# Table of maximum atomic spin moments for crystals that contain cobalt

For 10 crystals that contain cobalt, the maximum atomic spin moments were calculated with LDA, using VASP. The table collects the results. The geometries are those obtained by relaxing each crystal with PBEsol. The column of mean atomic masses is derived from the formulas rather than computed.

| crystal | structure | mean atomic mass (u) | max. spin moment of an atom (μB) |
|---|---|---|---|
| InCoAu2Sn2 | Immm | 134 | 0.62 |
| CaLi9Co2 | P6/mmm | 18 | 1.14 |
| Co3Cu2Ag2Rh | P1 | 78 | 1.59 |
| CrCo2Si | Heusler | 49 | 1.97 |
| Fe3Co10Pd | P3m1 | 62 | 1.92 |
| Co3Si2Ge | Cmmm | 51 | 0.36 |
| Mn2Fe3Co3 | Pmm2 | 57 | 0.89 |
| MnFeCo4Ni2 | P3m1 | 58 | 1.98 |
| CoNiPd2 | R3m | 83 | 1.88 |
| Co2Ir | CdI2 type | 103 | 1.46 |

Of all entries, MnFeCo4Ni2 shows the largest maximum atomic spin moment and Co3Si2Ge the smallest maximum atomic spin moment. Knowing the maximum atomic spin moment of a crystal here says little about its mean atomic mass.